The table holds calculated ionisation energy and electron affinity. It covers 14 films with (001) faces. The method is HSE06, and the program is VASP 6.6.1. The crystal structures were relaxed with PBE before these calculations.

```json
[
  {"crystal": "TiO2(001)", "crystal structure": "P2_1/c", "film": "10.0 Å", "ionisation energy (eV)": 8.65, "electron affinity (eV)": 4.410},
  {"crystal": "HfTiO4(001)", "crystal structure": "P2/c", "film": "10.2 Å", "ionisation energy (eV)": 7.07, "electron affinity (eV)": 3.400},
  {"crystal": "HfO2(001)", "crystal structure": "I4_1/amd", "film": "5.3 Å", "ionisation energy (eV)": 6.89, "electron affinity (eV)": 1.782},
  {"crystal": "CsI3(001)", "crystal structure": "Pnma", "film": "15.7 Å", "ionisation energy (eV)": 6.79, "electron affinity (eV)": 3.962},
  {"crystal": "CsCl(001)", "crystal structure": "rock salt", "film": "7.1 Å", "ionisation energy (eV)": 6.71, "electron affinity (eV)": 0.991},
  {"crystal": "MgO(001)", "crystal structure": "rock salt", "film": "12.7 Å", "ionisation energy (eV)": 6.38, "electron affinity (eV)": 1.429},
  {"crystal": "CdSbS2Cl(001)", "crystal structure": "Pnma", "film": "12.8 Å", "ionisation energy (eV)": 5.98, "electron affinity (eV)": 4.344},
  {"crystal": "CsGaS2(001)", "crystal structure": "C2/c", "film": "11.0 Å", "ionisation energy (eV)": 5.94, "electron affinity (eV)": 2.255},
  {"crystal": "TlI(001)", "crystal structure": "rock salt", "film": "10.7 Å", "ionisation energy (eV)": 5.89, "electron affinity (eV)": 2.698},
  {"crystal": "Si(001)", "crystal structure": "diamond", "film": "6.8 Å, H-capped", "ionisation energy (eV)": 5.78, "electron affinity (eV)": 3.341},
  {"crystal": "PbTe(001)", "crystal structure": "rock salt", "film": "13.1 Å", "ionisation energy (eV)": 5.01, "electron affinity (eV)": 3.386},
  {"crystal": "PbS(001)", "crystal structure": "rock salt", "film": "12.0 Å", "ionisation energy (eV)": 4.90, "electron affinity (eV)": 2.952},
  {"crystal": "Mg2ZnO3(001)", "crystal structure": "Immm", "film": "4.5 Å", "ionisation energy (eV)": 4.88, "electron affinity (eV)": 3.143},
  {"crystal": "Ge(001)", "crystal structure": "diamond", "film": "18.7 Å, H-capped", "ionisation energy (eV)": 4.80, "electron affinity (eV)": 3.634}
]
```

The electron affinity ranges from 0.991 eV for CsCl(001) to 4.410 eV for TiO2(001). Knowing the ionisation energy of a crystal here says little about its electron affinity.